# Calculated work function and density of states near the Fermi level of films that contain nitrogen

All values in the table were calculated with LDA in CP2K and give the work function and density of states near the Fermi level of 11 films that contain nitrogen. Structural relaxation was carried out beforehand with r2SCAN.

| crystal | crystal structure | film | work function (eV) | DOS within 0.2 eV of the Fermi level (states/eV per atom) |
|---|---|---|---|---|
| Ca2N(11-20) | R-3m | 3.6 Å | 1.84 | 0.303 |
| ZrTi2N3(001) | Immm | 9.2 Å | 3.74 | 0.367 |
| Ti3CN2(100) | C2/m | 9.0 Å | 3.94 | 0.427 |
| ZrTi2CN2(110) | I4mm | 4.4 Å | 3.15 | 0.478 |
| Ti4VN5(001) | Immm | 22.2 Å | 3.49 | 0.507 |
| MoN(11-20) | WC type | 10.0 Å | 4.82 | 0.556 |
| ScCu2IN2(11-20) | P-6m2 | 6.5 Å | 4.83 | 0.678 |
| Ti2Mo2CN(010) | Imm2 | 4.2 Å | 4.17 | 0.754 |
| Ti2VMoN2(100) | Imm2 | 4.0 Å | 3.82 | 0.906 |
| V8N(100) | P4_2/mnm | 17.2 Å | 5.00 | 1.085 |
| Cr2N(10-10) | P-31m | 4.1 Å | 4.08 | 1.293 |

A higher density of states near the Fermi level mostly goes with a larger work function. One exception is Ti2VMoN2(100), whose density of states near the Fermi level (0.906 states/eV per atom) is higher than that of MoN(11-20) (0.556 states/eV per atom) while its work function (3.82 eV) is smaller than that of MoN(11-20) (4.82 eV). Cr2N(10-10) and ScCu2IN2(11-20) also run counter to the trend, with density of states near the Fermi level values of 1.293 states/eV per atom and 0.678 states/eV per atom but work function values of 4.08 eV and 4.83 eV, respectively, i.e., a higher density of states near the Fermi level but a smaller work function for Cr2N(10-10). The work function ranges from 1.84 eV for Ca2N(11-20) to 5.00 eV for V8N(100).